This memo covers 7 crystals of space group P2_1/m. Their density, formation energy and mean nearest-neighbour distance come from SevenNet-0+D3(BJ) calculations run in SevenNet and are given in the table that follows. The mean atomic mass is listed for reference. It was not computed. It is fixed by the formula.

```
crystal	density (g/cm³)	mean atomic mass (u)	formation energy (eV/atom)	mean nearest-neighbour distance (Å)
Bi2BrClO2	7.95	94	-1.404	2.5852
HfTiBr2N2	5.93	69	-1.711	2.2350
Sn2SeS3	4.87	69	-0.505	2.5971
ZrHfO4	8.22	56	-3.510	2.0748
HfTiN2Cl2	5.06	54	-1.838	2.1836
Si2CN4	3.23	18	-0.541	1.5829
NaAsH4O5	2.65	17	-1.340	1.3048
```

Start with the extremes. Sn2SeS3 has the highest formation energy in the table, at -0.505 eV/atom. ZrHfO4 has the lowest, at -3.510 eV/atom. Now compare density and formation energy. Crystals with a higher density mostly have a lower formation energy. This is a tendency, not a strict rule.

Here is a case that breaks the rule. Bi2BrClO2 has a density of 7.95 g/cm³, HfTiN2Cl2 one of 5.06 g/cm³. So the density is higher for Bi2BrClO2. Its formation energy is -1.404 eV/atom, though, and that is higher than -1.838 eV/atom for HfTiN2Cl2. Now group the crystals. Take the 3 that contain hafnium. Their formation energy averages -2.353 eV/atom. For the rest, the average is -0.948 eV/atom.